**The minimum direct gap, electron affinity, mean nearest-neighbour distance and surface energy of films that contain zinc**

For 10 films that contain zinc, the table gives the minimum direct gap, electron affinity, mean nearest-neighbour distance and surface energy as calculated with LDA. The calculations were run in GPAW.

| crystal | crystal structure | film | minimum direct gap (eV) | electron affinity (eV) | mean nearest-neighbour distance (Å) | surface energy (J/m²) |
|---|---|---|---|---|---|---|
| MgZn2S3(010) | Cm | 11.5 Å | 2.6 | 3.6 | 2.282 | 0.67 |
| ZnTe(110) | zinc blende | 4.2 Å | 2.3 | 3.2 | 2.517 | 0.37 |
| Zn2SeS(11-20) | P3m1 | 7.7 Å | 2.3 | 3.8 | 2.283 | 0.53 |
| MgZnSe2(11-20) | R3m | 6.1 Å | 2.2 | 3.8 | 2.401 | 0.56 |
| ZnSe(110) | zinc blende | 7.9 Å | 1.9 | 3.9 | 2.361 | 0.52 |
| Zn2CdSe3(11-20) | P3m1 | 8.1 Å | 1.6 | 4.2 | 2.400 | 0.44 |
| ZnCdPF(11-20) | P-6m2 | 6.1 Å | 1.4 | 4.7 | 2.252 | 0.51 |
| Zn2AsBr(11-20) | R3m | 8.1 Å | 1.1 | 4.3 | 2.363 | 0.32 |
| ZnGeAs2(110) | I-42d | 4.0 Å | 1.1 | 4.6 | 2.346 | 0.68 |
| ZnHg4Te5(100) | Imm2 | 9.0 Å | 0.8 | 4.3 | 2.667 | 0.28 |

Across most of the table, the crystals with a larger minimum direct gap are the ones with a smaller electron affinity. One exception is ZnCdPF(11-20) compared with ZnHg4Te5(100): its minimum direct gap is larger, 1.4 eV against 0.8 eV, but its electron affinity of 4.7 eV is larger than the 4.3 eV of ZnHg4Te5(100).